# Maximum zone-centre phonon frequency without LO shift, shear modulus and formation energy of crystals that contain chlorine

Using PET-MAD-S 1.6 in UPET, we obtained the maximum zone-centre phonon frequency without LO shift, shear modulus and formation energy of 13 crystals that contain chlorine. The table shows them.

```
crystal                     max. phonon at Γ, no LO shift (cm⁻¹)  shear modulus (GPa)  formation energy (eV/atom)
Ca2BiCl (P3m1)                                            233.48                    5                     −1.5778
CsKCl2 (Cmcm)                                             193.07                    7                     −2.2194
Cd2PCl (P3m1)                                             311.21                    8                     −0.5163
Cs2Pb2Br3Cl3 (Pmmm)                                       218.11                    9                     −1.6928
Cs4ZnCl6 (Im-3m)                                          212.47                   10                     −1.9981
TlHgCl3 (cubic perovskite)                                244.14                   12                     −0.9143
Na3Ag2Cl5 (R-3m)                                          240.03                   13                     −1.5219
SrPbCl4 (R-3m)                                            184.40                   14                     −2.1431
Na3ICl2 (P-3m1)                                           214.06                   14                     −1.9149
CsRbLiInCl6 (F-43m)                                       289.53                   15                     −1.9530
InCuAsCl (I2_12_12_1)                                     262.97                   17                     −0.3784
SrCaPCl (P4/mmm)                                          257.28                   33                     −1.8503
YZrHCl (R3m)                                             1095.59                   37                     −0.9193
```

The highest maximum zone-centre phonon frequency without LO shift in the table belongs to YZrHCl (1095.59 cm⁻¹). The lowest maximum zone-centre phonon frequency without LO shift belongs to SrPbCl4 (184.40 cm⁻¹). The maximum zone-centre phonon frequency without LO shift largely follows the formation energy. Crystals with a higher formation energy mostly show a higher maximum zone-centre phonon frequency without LO shift.

An exception is Ca2BiCl. Its formation energy of −1.5778 eV/atom is higher than the −1.9530 eV/atom of CsRbLiInCl6. Its maximum zone-centre phonon frequency without LO shift of 233.48 cm⁻¹ is lower than the 289.53 cm⁻¹ of CsRbLiInCl6. Compare TlHgCl3 and YZrHCl. Their formation energies, −0.9143 eV/atom and −0.9193 eV/atom, are almost equal. Their maximum zone-centre phonon frequencies without LO shift, 244.14 cm⁻¹ and 1095.59 cm⁻¹, are clearly different.